We compute the outward shift of the neighbours and maximum atomic spin moment of 10 point defects in crystals that contain tin with PBE, using VASP 6.6.1, and collect the results in the table below.

```
crystal       crystal structure                                                                               defect  mean outward shift of neighbours (Å)  max. spin moment of an atom (μB)
CoSn2                    I4/mcm                                                         Co vacancy, cell of 23 atoms                                  0.01                             0.339
SnO2                       Cmmm  Sn vacancy (site 2 of 2), −2.4% biaxial strain in the (110) plane, cell of 23 atoms                                  0.02                             0.557
Cd2Sn3O8                   C2/m                                                         Cd vacancy, cell of 25 atoms                                  0.11                             0.358
Ba2ZrSnO6                P4/mmm                                                         Zr vacancy, cell of 39 atoms                                  0.13                             0.378
Mg4SiSnO8                  P2/m                                           Mg vacancy (5-fold site), cell of 27 atoms                                  0.16                             0.410
BaSr2Ti2SnO9               P3m1                                           Ti vacancy (site 2 of 2), cell of 29 atoms                                  0.17                             0.546
Mg2SiSnN4                   I-4                                           Mg vacancy (site 2 of 2), cell of 31 atoms                                  0.20                             0.330
Sr2ZrSnO6                  I4/m                                                  Sr-on-Zr antisite, cell of 40 atoms                                  0.21                             0.217
Sr2SnS4                    Ama2                                           Sr vacancy (6-fold site), cell of 27 atoms                                  0.27                             0.280
SiSnC2                    P-4m2                                                         Si vacancy, cell of 31 atoms                                  0.36                             0.218
```

The table spans maximum atomic spin moment values between 0.217 μB, for the Sr-on-Zr antisite in Sr2ZrSnO6, and 0.557 μB, for the Sn vacancy in SnO2. A larger outward shift of the neighbours mostly goes with a smaller maximum atomic spin moment in this set. One exception is the Ti vacancy in BaSr2Ti2SnO9: its outward shift of the neighbours is larger than that of the Co vacancy in CoSn2 (0.17 Å against 0.01 Å), yet its maximum atomic spin moment is larger (0.546 μB against 0.339 μB). Another exception involves the Cd vacancy in Cd2Sn3O8 and the Mg vacancy in Mg4SiSnO8. Here the Mg vacancy in Mg4SiSnO8 shows the larger outward shift of the neighbours, 0.16 Å against 0.11 Å, and nevertheless a larger maximum atomic spin moment, 0.410 μB against 0.358 μB for the Cd vacancy in Cd2Sn3O8. For the 6 entries that contain oxygen, the average maximum atomic spin moment comes to 0.411 μB, while the remaining entries average 0.292 μB.